## Table: volume per atom and density for elemental crystals

We calculate volume per atom and density for 6 elemental crystals with PBE, using the unnamed code, and list them below. With PBE, calculated volumes are usually a little too large, which makes the densities a little too low.

\begin{tabular}{lrr}
\hline
crystal & volume per atom (Å³) & density (g/cm³) \\
\hline
Bi (P2\_1) & 35.73 & 9.7 \\
Te (P4\_132) & 35.63 & 5.9 \\
Yb (bcc) & 34.67 & 8.3 \\
Ga (I-43d) & 18.95 & 6.1 \\
C (I-42m) & 6.23 & 3.2 \\
H (diamond) & 3.41 & 0.5 \\
\hline
\end{tabular}

The volume per atom is largest for Bi, at 35.73 Å³, and smallest for H, at 3.41 Å³. As a rule, where the density is higher, the volume per atom is larger too.

Not every pair follows the rule. The density of Yb is higher than that of Te, 8.3 g/cm³ against 5.9 g/cm³, yet its volume per atom, 34.67 Å³, is smaller than that of Te, 35.63 Å³. Density equals the mean atomic mass divided by the volume per atom. With mass in u and volume in Å³, multiplying by 1.6605 gives g/cm³.